### Formation energy, density and mean nearest-neighbour distance in crystals of three elements

Here we compare 16 crystals of three elements. We calculate their formation energy, density and mean nearest-neighbour distance with r2SCAN, using VASP. The formula fixes the mean atomic mass, so no calculation enters it.

```
crystal    structure  mean atomic mass (u)  formation energy (eV/atom)  density (g/cm³)  mean nearest-neighbour distance (Å)
GeSnS4        P222_1                 53.26                      −0.414              3.4                                 2.29
MgCd3O4         P3m1                 53.19                      −1.576              5.8                                 2.11
TiCo6Mo        P-6m2                 62.18                       0.009              9.3                                 2.44
TaNb2N3           Cm                 68.13                      −1.373             10.4                                 2.22
SrAlSi         P-6m2                 47.56                      −0.469              3.2                                 2.78
Ni4CuSn5        P4/m                 89.19                       0.159              9.0                                 2.69
Sc8Te3Se5       Imm2                 71.08                      −1.603              5.3                                 2.75
Hf2Si3Ge          C2                 85.64                      −0.455              8.7                                 2.64
Ti5Al2C3        R-3m                 32.93                      −0.885              4.2                                 2.26
Na2PtI6        Fm-3m                111.38                      −0.816              4.8                                 2.96
Zr3HfS8         R-3m                 59.05                      −1.506              5.0                                 2.56
TaNbAs2         Imm2                105.92                      −0.715             10.1                                 2.62
Si3SnC4           Cm                 31.38                       0.745              4.3                                 1.85
MgGe2O5          P-1                 31.20                      −2.162              5.1                                 1.82
Ta3MoC4        Pm-3m                 85.86                      −0.513             13.0                                 2.22
Ni2SeS           R3m                 57.10                      −0.397              6.5                                 2.28
```

The formation energy ranges from −2.162 eV/atom for MgGe2O5 to 0.745 eV/atom for Si3SnC4. We see no clear link between the formation energy and the mean nearest-neighbour distance here.